## Sheets that contain indium: calculated interlayer binding energy, layer spacing and mean nearest-neighbour distance

Below are 8 sheets that contain indium. For each one, UPET calculations at the PET-OMat-S+D3(BJ) level give the interlayer binding energy, layer spacing and mean nearest-neighbour distance shown.

| crystal | form | binding energy of the two layers (J/m²) | layer spacing (Å) | mean nearest-neighbour distance (Å) |
|---|---|---|---|---|
| InTe | parallel, Te over Te | 0.1727 | 9.536 | 2.82 |
| InS | parallel, S over S | 0.1744 | 8.779 | 2.54 |
| InSe | parallel, Se over Se | 0.1853 | 9.065 | 2.66 |
| GaInS2 | turned 180°, S over S | 0.1887 | 8.533 | 2.45 |
| AlInO3 | turned 180°, O over O | 0.2161 | 8.004 | 1.98 |
| In2SeS | turned 180°, Se over In | 0.2973 | 8.223 | 2.60 |
| GaInSeS | turned 180°, Se over In | 0.3003 | 8.048 | 2.51 |
| GaInTeS | turned 180°, S over Ga | 0.3007 | 8.159 | 2.60 |

GaInTeS has the highest interlayer binding energy in the table, 0.3007 J/m², and InTe has the lowest, 0.1727 J/m². The layer spacing and the interlayer binding energy mostly move in opposite directions: where the layer spacing is larger, the interlayer binding energy is usually lower. Compare GaInTeS and AlInO3: the layer spacing is 8.159 Å for GaInTeS and 8.004 Å for AlInO3, while the interlayer binding energy is 0.3007 J/m² and 0.2161 J/m². So GaInTeS has the larger layer spacing but a higher interlayer binding energy. The 5 crystals that contain sulfur have a mean interlayer binding energy of 0.2523 J/m². The others average 0.1914 J/m². Compare AlInO3 with GaInSeS. Their layer spacings almost match, at 8.004 Å and 8.048 Å, while their interlayer binding energies differ clearly, at 0.2161 J/m² and 0.3003 J/m².